Calculations with PET-OMAD-S in UPET yielded the shear modulus and elastic constant C13 of 8 crystals of four elements, which are listed below.

```
crystal             shear modulus (GPa)  C13 (GPa)
AlTlHgTe4 (I-4)                    13.7      19.99
GaCd2AgSe4 (I-42m)                 17.2      46.18
Zn7CdTe2S6 (P3m1)                  26.5      39.58
Mg2GePBr3 (P4/mmm)                 28.6      21.34
TaPt6SiGe (P-6)                    46.6     193.43
YAl2GaN4 (I4/mmm)                  56.9     139.90
ZrHfTiN3 (P3m1)                   142.1     184.82
TaNb2WC4 (R3m)                    143.0     226.30
```

For most of the crystals, a higher elastic constant C13 goes together with a higher shear modulus. Not all crystals follow this pattern. The elastic constant C13 is higher for GaCd2AgSe4 (46.18 GPa) than for Mg2GePBr3 (21.34 GPa), whereas the shear modulus of GaCd2AgSe4 (17.2 GPa) is lower than that of Mg2GePBr3 (28.6 GPa). The highest shear modulus in the table is that of TaNb2WC4, at 143.0 GPa, whereas AlTlHgTe4, at 13.7 GPa, has the lowest.